## Band gaps for a set of crystals of space group R3m

We calculated the band gaps of 7 crystals of space group R3m with PBE0@PBE, using GPAW 26.7.0. The results are collected in the table. All structures come from a preceding relaxation carried out with rev-vdW-DF2. Mind that the mean atomic mass is not calculated here. It is fixed by the chemical formula.

| crystal | mean atomic mass (u) | band gap (eV) |
|---|---|---|
| Ga2PCl | 51.5 | 3.0 |
| WO2 | 71.9 | 2.4 |
| Ga2AsBr | 73.6 | 2.4 |
| WS2 | 82.7 | 2.1 |
| MoSe2 | 84.6 | 1.9 |
| HfSeS | 96.5 | 1.7 |
| Ga2PI | 74.3 | 1.5 |

No crystal in the table exceeds the band gap of Ga2PCl, which is 3.0 eV, and none falls below that of Ga2PI, which is 1.5 eV. There is a tendency for the band gap to be smaller when the mean atomic mass is higher. The tendency does not hold for MoSe2 and Ga2PI. With 84.6 u against 74.3 u, MoSe2 has the higher mean atomic mass, but with 1.9 eV against 1.5 eV, its band gap is larger. Two crystals of nearly equal mean atomic mass, Ga2AsBr at 73.6 u and Ga2PI at 74.3 u, have a clearly different band gap, namely 2.4 eV and 1.5 eV.